Calculated substitution energy and gap between filled and empty levels of manganese-doped crystals

Below are 9 manganese-doped crystals with their substitution energy and gap between filled and empty levels, all computed with PBEsol using Quantum ESPRESSO 7.5.

| crystal | crystal structure | defect | substitution energy (eV) | gap between filled and empty levels (eV) |
|---|---|---|---|---|
| Al2Ga3InN6 | P3m1 | Mn-doped, cell of 36 atoms | 3.39 | 0.15 |
| RuAs2 | Pnnm | Mn-doped, cell of 24 atoms | 0.63 | 0.00 |
| TaAlFe2 | Heusler | Mn-doped, cell of 32 atoms | 0.47 | 0.00 |
| MgZn4CdO6 | Cm | Mn-doped, cell of 24 atoms | 0.38 | 0.00 |
| ZnGa2O4 | spinel | Mn-doped, cell of 28 atoms | 0.47 | 0.57 |
| Ga3AlN4 | Pm | Mn-doped, cell of 32 atoms | 3.65 | 0.10 |
| Al3Ga3In2N8 | Pm | Mn-doped, cell of 32 atoms | 3.28 | 0.07 |
| CsLi2Cl3 | Cmcm | Mn-doped, cell of 24 atoms | 4.03 | 0.61 |
| Cu2O | Pn-3m | Mn-doped, cell of 24 atoms | 0.11 | 0.00 |

On the whole, the gap between filled and empty levels is larger for crystals whose substitution energy is higher. An exception: Mn-doped Al3Ga3In2N8 has a higher substitution energy than Mn-doped ZnGa2O4 (3.28 eV against 0.47 eV), yet its gap between filled and empty levels is smaller (0.07 eV against 0.57 eV).